**Crystals of two elements: density of states near the Fermi level and density**

I used VASP 6.6.1 with r2SCAN-L to calculate the density of states near the Fermi level and density of 10 crystals of two elements, and the table lists the results.

| crystal | structure | DOS within 0.2 eV of the Fermi level (states/eV per atom) | density (g/cm³) |
|---|---|---|---|
| Zr2C | CdI2 type | 0.672 | 6.20 |
| CoSi | Pnma | 0.532 | 6.29 |
| Al2Ir | antifluorite | 0.423 | 8.13 |
| FeCu | P4/mmm | 0.760 | 8.36 |
| MoGe | P2_13 | 0.756 | 9.02 |
| Ag3Sn | Imm2 | 0.289 | 9.45 |
| AuRh3 | Cmmm | 1.744 | 14.01 |
| PtRu | CsCl type | 1.461 | 16.31 |
| Pt3Rh | Cu3Au type | 1.866 | 18.70 |
| AuPt3 | Cmmm | 1.218 | 20.02 |

Of the crystals in the table, Pt3Rh has the highest density of states near the Fermi level (1.866 states/eV per atom) and Ag3Sn the lowest (0.289 states/eV per atom). A higher density of states near the Fermi level usually goes together with a higher density in this table. The tendency does not hold for Zr2C and Ag3Sn. The density of states near the Fermi level is 0.672 states/eV per atom for Zr2C and 0.289 states/eV per atom for Ag3Sn, so it is higher for Zr2C, whereas the density of Zr2C (6.20 g/cm³) is lower than that of Ag3Sn (9.45 g/cm³).